### Computed values of change in volume per atom, distance to the site's neighbours and maximum gap near the Fermi level for point defects in crystals that contain nitrogen

The 15 point defects in crystals that contain nitrogen in the table below are compared by their change in volume per atom, distance to the site's neighbours and maximum gap near the Fermi level, which were computed with GPAW at the LDA level.

| crystal | crystal structure | defect | change in volume (%) | mean distance to neighbours (Å) | max. gap near the Fermi level (eV) |
|---|---|---|---|---|---|
| ScAlN2 | R3m | Si-doped, cell of 28 atoms | 5.037 | 2.42 | 1.13 |
| Si3Ge3N8 | R3 | Sb-doped, cell of 28 atoms | 3.000 | 2.03 | 1.67 |
| GaN | zinc blende | Se-doped, cell of 32 atoms | 5.088 | 2.37 | 1.35 |
| Al2InN3 | P3m1 | Cd-doped, cell of 36 atoms | 1.451 | 2.20 | 1.21 |
| Al3BN4 | P-43m | Hg-doped, cell of 32 atoms | 5.962 | 2.21 | 3.03 |
| Ga3AlN4 | P-43m | Mg-doped, cell of 32 atoms | 1.317 | 2.02 | 2.36 |
| Si5GeN8 | Pm | S-doped, cell of 42 atoms | 3.349 | 2.10 | 3.58 |
| Ge5SnN8 | R-3m | O-doped, cell of 28 atoms | 1.620 | 2.08 | 0.85 |
| SiGeN2O | Cc | 25% Al | 1.537 | 1.82 | 3.79 |
| Ge3N4 | I-43d | 16.7% In | 6.636 | 2.02 | 1.36 |
| Si3N4 | P31c | Ce-doped, cell of 28 atoms | 5.847 | 2.14 | 1.83 |
| Al3InN4 | Pm | 25% C | 2.631 | 2.03 | 1.10 |
| Si9Ge3N16 | P1 | O-doped, cell of 28 atoms | 1.297 | 1.82 | 3.16 |
| CuAsN2 | I-42d | Si-doped, cell of 32 atoms | −1.405 | 1.74 | 0.39 |
| AlN | zinc blende | 12.5% Co | 0.365 | 1.92 | 1.22 |

The two ends of the range of maximum gap near the Fermi level are SiGeN2O with 25% Al, with the largest maximum gap near the Fermi level of 3.79 eV, and Si-doped CuAsN2, with the smallest maximum gap near the Fermi level of 0.39 eV. In this table, the change in volume per atom and the maximum gap near the Fermi level do not seem to be related in any clear way. Taking only the 5 crystals that contain silicon, the mean maximum gap near the Fermi level is 2.81 eV, while for the remaining crystals it is 1.40 eV.